For 8 crystals that contain aluminium, the mean nearest-neighbour distance, density and density of states near the Fermi level were computed at the r2SCAN+D3(BJ)-ATM level with the unnamed code. The values are given in the table. The mean atomic mass was not a result of the calculations but followed from the chemical formula.

```
crystal   structure  mean nearest-neighbour distance (Å)  mean atomic mass (u)  density (g/cm³)  DOS within 0.2 eV of the Fermi level (states/eV per atom)
HfAl        WC type                               2.9798                102.74              8.9                                                      1.026
TiAl2          Cmmm                               2.7095                 33.94              3.6                                                      0.390
Al2Cu          Cmcm                               2.6584                 39.17              4.6                                                      0.341
AlCu8        I4/mmm                               2.5211                 59.48              8.5                                                      0.311
LiAl3    Cu3Au type                               2.8137                 21.97              2.3                                                      0.299
AlAgTe2        Amm2                               2.7575                 97.51              5.9                                                      0.211
AlCuTe2        Amm2                               2.6950                 86.43              5.7                                                      0.211
AlB2         P6/mmm                               1.9393                 16.20              3.2                                                      0.115
```

In general, a higher density went together with a higher mean atomic mass, although not in every case. Against this tendency, the density of AlCu8 (8.5 g/cm³) exceeded that of AlAgTe2 (5.9 g/cm³), while the mean atomic mass of AlCu8, at 59.48 u, was lower than that of AlAgTe2, at 97.51 u.

AlAgTe2 had heavier atoms than AlCu8 but was nevertheless less dense. The reason was the volume per atom, which was 27.38 Å³ for AlAgTe2 and 11.59 Å³ for AlCu8. Density being mean atomic mass over volume per atom, the larger volume outweighed the heavier atoms. The highest density in the table was found for HfAl, at 8.9 g/cm³, and the lowest for LiAl3, at 2.3 g/cm³.